Crystals of space group Pm-3m and their lattice parameter a, electron mean free path at 300 K and bulk modulus

Below you'll find the lattice parameter a, electron mean free path at 300 K and bulk modulus of 12 crystals of space group Pm-3m. Everything was calculated in the unnamed code at the PBEsol level.

| crystal | a (Å) | electron mean free path at 300 K (nm) | bulk modulus (GPa) |
|---|---|---|---|
| Sc3ZnO | 4.3116 | 10.1 | 110 |
| MgSc3O | 4.4418 | 9.4 | 91 |
| La3InO | 5.0125 | 8.2 | 73 |
| Y3InO | 4.7199 | 7.2 | 90 |
| Zr4CN3 | 4.5814 | 7.1 | 263 |
| Y3GaO | 4.6424 | 6.6 | 93 |
| Y3AlO | 4.6742 | 6.4 | 92 |
| Sc3InO | 4.3929 | 5.9 | 108 |
| La3AlN | 5.0280 | 5.8 | 71 |
| La3ScO | 5.0354 | 5.4 | 62 |
| La3SnO | 4.9900 | 3.6 | 78 |
| La3YN | 5.1373 | 3.0 | 57 |

Of all the crystals listed, Sc3ZnO comes out with the longest electron mean free path at 300 K, 10.1 nm, while La3YN has the shortest, 3.0 nm. Crystals with a larger lattice parameter a mostly have a shorter electron mean free path at 300 K.

One exception is La3InO against Sc3InO: La3InO has the larger lattice parameter a (5.0125 Å versus 4.3929 Å), but its electron mean free path at 300 K is longer, 8.2 nm versus 5.9 nm. In the series Y3AlO 6.4 nm, Y3GaO 6.6 nm, Y3InO 7.2 nm, one element moves down its group, and electron mean free path at 300 K increases every time. The lattice parameter a of La3InO is 5.0125 Å, that of La3SnO is 4.9900 Å, so hardly any difference. Their electron mean free path at 300 K, though, is 8.2 nm versus 3.6 nm.